Data brief: distance to the site's neighbours, change in volume per atom and density of states near the Fermi level of point defects in crystals that contain tin

The table lists the distance to the site's neighbours, change in volume per atom and density of states near the Fermi level of 9 point defects in crystals that contain tin, calculated with PBE+D3(BJ) in CP2K.

```
crystal    crystal structure                      defect  mean distance to neighbours (Å)  change in volume (%)  DOS within 0.4 eV of the Fermi level (states/eV per atom)
Au3Sn2Sb4              P-3m1                      25% Ga                             2.82                 -4.34                                                      0.380
SnP                    P-3m1  Bi-doped, cell of 36 atoms                             2.75                  0.77                                                      0.230
SiSn2Pb                 Pmm2                      25% In                             2.73                 -1.97                                                      0.196
GeSn                    R-3m                     12.5% P                             2.62                  0.16                                                      0.166
Ge3Sn                   P3m1   P-doped, cell of 36 atoms                             2.56                 -0.29                                                      0.147
Ge2Sn                  P-3m1   B-doped, cell of 24 atoms                             2.21                 -3.89                                                      0.137
SiGeSn2                 Pmm2                    12.5% Sb                             2.78                  1.89                                                      0.134
SnGeSiC                  R3m  As-doped, cell of 28 atoms                             2.20                 -0.60                                                      0.131
CdSn5O6                   Pm                     8.33% N                             2.21                 -1.29                                                      0.118
```

Values of distance to the site's neighbours range from 2.20 Å for As-doped SnGeSiC to 2.82 Å for Au3Sn2Sb4 with 25% Ga. The density of states near the Fermi level and the distance to the site's neighbours broadly move together: crystals with a higher density of states near the Fermi level generally have a larger distance to the site's neighbours. GeSn with 12.5% P and SiGeSn2 with 12.5% Sb run against this: GeSn with 12.5% P has the higher density of states near the Fermi level (0.166 states/eV per atom against 0.134 states/eV per atom), yet its distance to the site's neighbours is smaller, 2.62 Å against 2.78 Å.